Calculated density and lattice parameter a for crystals of space group P-4m2 that contain gallium

We ran PBEsol calculations in GPAW 26.7.0 for 10 crystals of space group P-4m2 that contain gallium. The table shows the resulting density and lattice parameter a. The mean atomic mass is taken from the formula. It is not a result of the calculations.

```
crystal,density (g/cm³),mean atomic mass (u),a (Å)
GaBAs2,5.3,57.6,3.6555
Al3Ga3Cu2,5.8,52.2,3.8867
Ga4AsP3,4.4,55.8,3.9167
GaBSb2,5.9,81.0,3.9652
AlGa2InAs4,5.0,72.6,4.0904
GaInAs2,5.4,83.6,4.1549
AlGaIn2As4,5.1,78.3,4.1571
Ga2BiAs,6.5,105.8,4.2434
Ga2BiSb,6.5,117.5,4.4094
Nb5CrGa2,8.5,82.0,5.0551
```

As a rule, a higher mean atomic mass comes with a larger lattice parameter a. There may be exceptions. Compare Ga2BiAs (mean atomic mass 105.8 u, lattice parameter a 4.2434 Å) with Nb5CrGa2 (mean atomic mass 82.0 u, lattice parameter a 5.0551 Å). Ga2BiAs has the higher mean atomic mass, yet the smaller lattice parameter a. GaBAs2 has the smallest lattice parameter a of all entries. Nb5CrGa2 has the largest lattice parameter a.